VASP calculations with revTPSS give the density and volume per atom of the 11 crystals that contain rhodium listed here. Mean atomic masses are taken from the formulas rather than computed.

| crystal | density (g/cm³) | mean atomic mass (u) | volume per atom (Å³) |
|---|---|---|---|
| YRh2Si2 (I4/mmm) | 7.271 | 70.2 | 16.026 |
| RhSb3 (Im-3) | 7.854 | 117.0 | 24.746 |
| ZrRh (CsCl type) | 9.284 | 97.1 | 17.361 |
| AlRh (CsCl type) | 8.183 | 64.9 | 13.179 |
| MgRh (CsCl type) | 7.163 | 63.6 | 14.746 |
| RhPb2 (I4/mcm) | 13.375 | 172.4 | 21.409 |
| LiGa2Rh (Heusler) | 7.748 | 62.3 | 13.357 |
| RhRu (R-3m) | 12.472 | 102.0 | 13.579 |
| InRh (CsCl type) | 11.103 | 108.9 | 16.282 |
| CoRh (R-3m) | 10.984 | 80.9 | 12.233 |
| Al2RhRu (P4/mmm) | 8.128 | 64.5 | 13.174 |

Among these crystals, RhSb3 shows the largest volume per atom and CoRh the smallest, with 24.746 Å³ and 12.233 Å³. Where the mean atomic mass is higher, the volume per atom is usually larger too. One departure: CoRh exceeds MgRh in mean atomic mass (80.9 u against 63.6 u), while its volume per atom of 12.233 Å³ is smaller than the 14.746 Å³ of MgRh. RhRu likewise departs from the trend relative to YRh2Si2, combining a higher mean atomic mass (102.0 u vs. 70.2 u) with a smaller volume per atom (13.579 Å³ vs. 16.026 Å³).